Calculated minimum direct gaps of crystals that contain hafnium

The table below lists the minimum direct gaps I have calculated so far for 14 crystals that contain hafnium, using mBJ in VASP. All structures were relaxed beforehand with r2SCAN, and I kept them fixed for the calculations reported here. The mean atomic mass column is taken from the formulas and not from any of the runs.

```
crystal              minimum direct gap (eV)  mean atomic mass (u)
Hf4CoIr3Sb4 (P-43m)                    1.256                 153.0
HfTiSi2O8 (Pmmm)                       2.511                  34.2
HfCd4SiO8 (P2/m)                       3.151                  56.0
ZrHfTi2O8 (C222)                       3.174                  41.1
Sr2HfTiO6 (P4/mmm)                     3.240                  49.8
Sr3HfTi2O9 (Cmmm)                      3.452                  45.4
Sr3HfTi2O9 (P-3m1)                     3.481                  45.4
ZrHfPb2O6 (P4/mmm)                     3.560                  78.0
HfPbO3 (P4mm)                          3.721                  86.7
HfSn3O8 (C222)                         4.429                  55.2
Hf3TiO8 (P-43m)                        4.612                  59.3
HfSi2SnO8 (Imm2)                       4.731                  40.1
ZrHfGe2O8 (P2)                         4.780                  45.2
HfNiO3 (R3c)                           5.037                  57.0
```

The values of mean atomic mass do not follow the minimum direct gap in any obvious way.

These results do not establish that all of the crystals can be made. Some of them exist so far only on paper.